## Results for crystals with the zinc-blende structure: calculated band gaps

The table below lists the band gaps of 8 crystals with the zinc-blende structure, calculated with PW91 in FLEUR MaX-R8.1. Structural relaxation was carried out beforehand with a different method, r2SCAN. The mean atomic mass requires no calculation of the kind reported here, since it is fixed by the chemical formula.

\begin{tabular}{lrr}
\hline
crystal & mean atomic mass (u) & band gap (eV) \\
\hline
GePb & 140 & 0.0 \\
TaGe & 127 & 0.0 \\
WN & 99 & 0.0 \\
GaSb & 96 & 0.0 \\
AgBr & 94 & 1.1 \\
GaAs & 72 & 0.4 \\
SiGe & 50 & 0.6 \\
ZnS & 49 & 2.1 \\
\hline
\end{tabular}

In the majority of cases, the crystals of higher mean atomic mass are those of smaller band gap. AgBr and GaAs go against this tendency. AgBr has the higher mean atomic mass of the two (94 u against 72 u). Yet its band gap is larger: 1.1 eV against 0.4 eV.